## Band gaps for a set of crystals that contain scandium

The entries in the table are the band gaps of 11 crystals that contain scandium, computed with LDA in FLEUR. The geometries entering these calculations come from an earlier relaxation with r2SCAN. The column with the mean atomic mass is taken from the formula of each crystal rather than computed.

```
crystal,structure,band gap (eV),mean atomic mass (u)
ScInP2,P4/mmm,0.00,55.4
Sc2AlGaN4,P2/m,0.97,30.3
ScZr5VTe2,Amm2,0.00,89.7
ScTi5,P-62m,0.00,47.4
ScAlN2,R3m,2.88,25.0
Sc2AlN3,C2/m,0.36,26.5
ScAl2In3N6,P2/m,0.89,44.0
Sc5Al3N8,R-3m,0.31,26.1
Sc4AlN5,I4/m,0.18,27.7
ScHfN2,R-3m,0.00,62.9
ScVN2,R-3m,0.00,31.0
```

The 6 crystals that contain aluminium have a mean band gap of 0.93 eV, compared with 0.00 eV for the rest. There is a general tendency in the table for the band gap to be smaller when the mean atomic mass is higher. The trend does not hold for Sc2AlGaN4 and Sc5Al3N8. With 30.3 u, Sc2AlGaN4 has the higher mean atomic mass (against 26.1 u for Sc5Al3N8), but its band gap is larger: 0.97 eV against 0.31 eV.

The band gaps from LDA are, as a rule, smaller than measured band gaps. Calculations of this kind cannot tell us whether all of these crystals can actually be made, and some of them exist only on paper.